## Table of volume per atom, Young's modulus and longitudinal speed of sound for crystals that contain tantalum

Below are volume per atom, Young's modulus and longitudinal speed of sound for 9 crystals that contain tantalum. They come from calculations with PET-OMat-S, carried out in UPET.

```
crystal             volume per atom (Å³)  Young's modulus (GPa)  longitudinal speed of sound (km/s)
TiTa2Co9 (P4/mmm)                 11.821                 283.59                                5.75
Ta3NbB4 (Pm-3m)                   12.200                 368.90                                6.16
Ta2Nb3Mo (P-3m1)                  17.819                  69.58                                4.36
TiTaPb2O6 (P4/mmm)                13.201                 198.58                                5.42
TaVC2 (R-3m)                      10.188                 449.01                                7.11
Ta2MoSi6 (Immm)                   14.363                 326.14                                6.73
TaGeC2 (R3m)                      13.385                 205.31                                5.63
Ti3TaSi4Ge4 (C2)                  15.257                 230.97                                6.30
TiTa2C2 (R-3m)                    12.511                 339.36                                6.01
```

TaVC2 has the highest Young's modulus here, at 449.01 GPa, and Ta2Nb3Mo the lowest, at 69.58 GPa. There is a tendency for Young's modulus and longitudinal speed of sound to go up together, with some exceptions. The tendency does not hold for Ta3NbB4 and Ta2MoSi6. Although Ta3NbB4 has the higher Young's modulus, 368.90 GPa compared with 326.14 GPa, its longitudinal speed of sound of 6.16 km/s is lower than the 6.73 km/s of Ta2MoSi6.